Calculated quantities: mean nearest-neighbour distance, density and formation energy. Set: 12 crystals that contain germanium. Method: MACE-MPA-0. Program: MACE 0.3.16.

```
crystal            mean nearest-neighbour distance (Å)  density (g/cm³)  formation energy (eV/atom)
Ba3GeO5 (I4/mcm)                                2.2128             5.71                      -2.610
SiGeO4 (Pmn2_1)                                 1.8291             5.13                      -2.260
GeSnO4 (P2)                                     1.8186             4.30                      -1.647
HfRhGe (P-62m)                                  2.6278            11.78                      -0.897
YAlGe (Cmcm)                                    2.7926             5.12                      -0.670
ZrAgGe (I4/mmm)                                 2.7706             8.05                      -0.471
TiSiGe (C2/c)                                   2.6069             5.47                      -0.457
Co3PtSiGe3 (Pm)                                 2.3504             9.34                      -0.361
VMo3Si4Ge4 (Imm2)                               2.6047             7.24                      -0.305
Ru4GeSn3 (R3)                                   2.5895            10.36                      -0.128
Si4Ge3Sn5 (P3m1)                                2.5296             4.72                       0.118
Ge3C (R3m)                                      2.1132             5.64                       0.458
```

Of all entries, Ge3C has the highest formation energy, 0.458 eV/atom, and Ba3GeO5 the lowest, -2.610 eV/atom. In this set of crystals, density shows no clear dependence on formation energy. Of the crystals in the table, 3 contain oxygen. Their mean formation energy is -2.172 eV/atom, compared with -0.301 eV/atom for the others.